### Calculated minimum direct gaps of crystals that contain phosphorus

Calculations with r2SCAN in VASP 6.6.1 give the minimum direct gaps of the 14 crystals that contain phosphorus listed in the table below. The structures used here are not relaxed with the present method but had been relaxed earlier with PBEsol. The mean atomic mass in the table is not a result of the calculations. It follows directly from the formula.

```json
[
  {"crystal": "Al3GaAs3P (Pmm2)", "minimum direct gap (eV)": 1.8, "mean atomic mass (u)": 50.8},
  {"crystal": "Sn3P2N2 (P2_1/m)", "minimum direct gap (eV)": 0.9, "mean atomic mass (u)": 63.7},
  {"crystal": "Al3In2Sb2P3 (Cm)", "minimum direct gap (eV)": 1.4, "mean atomic mass (u)": 64.7},
  {"crystal": "Al2B2PN3 (Amm2)", "minimum direct gap (eV)": 0.8, "mean atomic mass (u)": 18.6},
  {"crystal": "P2S5 (Fdd2)", "minimum direct gap (eV)": 1.9, "mean atomic mass (u)": 31.7},
  {"crystal": "Al4As3P (R3m)", "minimum direct gap (eV)": 2.6, "mean atomic mass (u)": 45.5},
  {"crystal": "NaLaMg4P4 (P2/m)", "minimum direct gap (eV)": 1.3, "mean atomic mass (u)": 38.3},
  {"crystal": "Al5GaP6 (P31m)", "minimum direct gap (eV)": 2.5, "mean atomic mass (u)": 32.5},
  {"crystal": "AlGaSbP (Pm)", "minimum direct gap (eV)": 0.8, "mean atomic mass (u)": 62.4},
  {"crystal": "Ge3P2N2 (P2_1/m)", "minimum direct gap (eV)": 1.2, "mean atomic mass (u)": 44.0},
  {"crystal": "Al3P2N (C222)", "minimum direct gap (eV)": 0.7, "mean atomic mass (u)": 26.2},
  {"crystal": "Al7BP8 (R3m)", "minimum direct gap (eV)": 1.3, "mean atomic mass (u)": 28.0},
  {"crystal": "AgBiPI (R3m)", "minimum direct gap (eV)": 1.3, "mean atomic mass (u)": 118.7},
  {"crystal": "Al2Ga3P5 (R3m)", "minimum direct gap (eV)": 2.3, "mean atomic mass (u)": 41.8}
]
```

Between the minimum direct gap and the mean atomic mass no clear relation can be seen in this table. The minimum direct gap spans a range from 0.7 eV for Al3P2N up to 2.6 eV for Al4As3P.